Calculated density of states near the Fermi level, change in volume per atom and substitution energy for tantalum-doped crystals

The following values of density of states near the Fermi level, change in volume per atom and substitution energy were obtained by calculation for 11 tantalum-doped crystals. All calculations used PBE as implemented in the unnamed code.

```
crystal   crystal structure                      defect  DOS within 0.4 eV of the Fermi level (states/eV per atom)  change in volume (%)  substitution energy (eV)
ScCu              CsCl type  Ta-doped, cell of 32 atoms                                                      0.870                  -0.8                     1.345
NbAl10Mo                R-3  Ta-doped, cell of 48 atoms                                                      0.244                   0.7                     0.268
Zr2Ni                I4/mcm  Ta-doped, cell of 24 atoms                                                      1.155                  -1.1                     0.352
IrWO5                  Amm2  Ta-doped, cell of 28 atoms                                                      0.263                   0.7                    -2.416
NbSiC2                 P3m1  Ta-doped, cell of 32 atoms                                                      0.284                   0.0                    -0.155
NbN               NiAs type  Ta-doped, cell of 36 atoms                                                      0.207                   0.0                     0.118
Nb5C2N3                  Cm  Ta-doped, cell of 30 atoms                                                      0.451                   0.0                    -0.050
NbVN2                  Pmm2  Ta-doped, cell of 32 atoms                                                      0.176                   1.5                    -0.161
W2Mo5                  C2/m  Ta-doped, cell of 28 atoms                                                      0.565                   0.4                    -0.535
ZrHfNbN3               Imm2  Ta-doped, cell of 30 atoms                                                      0.334                  -0.7                     1.635
Ti3WC4                 R-3m  Ta-doped, cell of 32 atoms                                                      0.306                   0.7                     0.158
```

As a tendency, the crystals whose density of states near the Fermi level is higher show a smaller change in volume per atom. Compared with Ta-doped NbN, Ta-doped Ti3WC4 has a higher density of states near the Fermi level, 0.306 states/eV per atom against 0.207 states/eV per atom. Its change in volume per atom, however, is larger: 0.7 % against 0.0 %. Another exception is found for Ta-doped W2Mo5 and Ta-doped NbSiC2. Although Ta-doped W2Mo5 has the higher density of states near the Fermi level (0.565 states/eV per atom, against 0.284 states/eV per atom for Ta-doped NbSiC2), its change in volume per atom of 0.4 % is larger than that of Ta-doped NbSiC2, which is 0.0 %. A mean density of states near the Fermi level of 0.283 states/eV per atom is found for the 6 crystals that contain niobium, and one of 0.632 states/eV per atom for the others. All defects are taken as neutral. Their energies are given for exchange of atoms with the pure elements.